Calculations with r2SCAN in the unnamed code provide the lattice parameter c and mean nearest-neighbour distance of the 6 crystals of space group I4_1/a that contain sulfur compiled below.

```
crystal    c (Å)  mean nearest-neighbour distance (Å)
HfGeS4   13.2173                                2.310
LuNbS4   13.6893                                2.380
LaNbS4   14.5214                                2.406
CaWS4    15.1094                                2.324
SrWS4    15.6221                                2.346
BaWS4    16.3013                                2.369
```

The mean nearest-neighbour distance shows no systematic dependence on the lattice parameter c among these crystals. The lattice parameter c of BaWS4, 16.3013 Å, is the largest lattice parameter c in the set. At the other end lies HfGeS4, with 13.2173 Å. The mean lattice parameter c is 15.6776 Å among the 3 crystals that contain tungsten and 13.8093 Å among the remainder. For CaWS4 15.1094 Å, SrWS4 15.6221 Å, BaWS4 16.3013 Å, which differ only in one element taken down a group, the lattice parameter c grows steadily.